The band gaps of crystals that contain silicon

For 9 crystals that contain silicon, we calculated the band gaps with evGW0@PBEsol, using VASP 6.6.1. The results are collected in the table that follows. These calculations start from structures that had already been relaxed, using HSE06 rather than the method applied here. The mean atomic mass in the table is not a result of the calculations. It follows directly from the chemical formula.

| crystal | mean atomic mass (u) | band gap (eV) |
|---|---|---|
| Li2SiF6 (P321) | 17 | 13.613 |
| Li8SiSnO8 (Amm2) | 18 | 6.457 |
| Li6Si2SnF18 (P3) | 21 | 11.671 |
| Li6SiSn2F18 (P3) | 24 | 10.970 |
| Y2CdSiO6 (R-3) | 41 | 5.335 |
| La2MgSiO6 (R-3) | 43 | 6.446 |
| In2CdSiO6 (R-3) | 47 | 2.577 |
| CdSiP2 (I-42d) | 51 | 1.894 |
| La2CdSiO6 (R-3) | 51 | 5.966 |

Crystals with a larger band gap tend to have a lower mean atomic mass. One exception is La2CdSiO6. Its band gap of 5.966 eV is larger than the 2.577 eV of In2CdSiO6, but its mean atomic mass, at 51 u, is higher than that of In2CdSiO6, at 47 u. If we separate the 3 crystals that contain fluorine from the rest, the mean band gap comes to 12.085 eV for that group and 4.779 eV for the others.